Here are the calculated density of states near the Fermi level and Fermi velocity for 11 crystals of three elements, obtained with PBEsol in GPAW with local orbitals. The mean atomic mass column comes from the formula, not from the calculations.

| crystal | structure | mean atomic mass (u) | DOS within 0.2 eV of the Fermi level (states/eV per atom) | mean Fermi velocity (×10⁵ m/s) |
|---|---|---|---|---|
| VRuSi | half-Heusler | 60 | 1.606 | 2.24 |
| Mn2CdCo | F-43m | 70 | 0.968 | 1.47 |
| Fe2SbTe | P-6m2 | 90 | 0.811 | 3.36 |
| Mn2PCl | P3m1 | 44 | 0.707 | 1.43 |
| Mn2PBr | P3m1 | 55 | 0.627 | 2.06 |
| NbSiC2 | P3m1 | 36 | 0.589 | 3.08 |
| BeFeCo2 | P4/mmm | 46 | 0.586 | 2.97 |
| MnFeCo2 | P4/mmm | 57 | 0.551 | 3.50 |
| TiVC2 | P-4m2 | 31 | 0.492 | 3.75 |
| CdAgSb | half-Heusler | 114 | 0.309 | 9.19 |
| Li2AgPb | F-43m | 82 | 0.265 | 10.19 |

The density of states near the Fermi level is highest for VRuSi (1.606 states/eV per atom) and lowest for Li2AgPb (0.265 states/eV per atom). There is a tendency for the Fermi velocity to be lower in crystals whose density of states near the Fermi level is higher.

Not every pair follows the tendency. VRuSi has a higher density of states near the Fermi level than Mn2PCl (1.606 states/eV per atom against 0.707 states/eV per atom), yet its Fermi velocity of 2.24 ×10⁵ m/s is higher than the 1.43 ×10⁵ m/s of Mn2PCl. Fe2SbTe and Mn2PBr do not fit the tendency either. With 0.811 states/eV per atom, the density of states near the Fermi level of Fe2SbTe is higher than the 0.627 states/eV per atom of Mn2PBr, but the Fermi velocity of Fe2SbTe is higher, at 3.36 ×10⁵ m/s against 2.06 ×10⁵ m/s.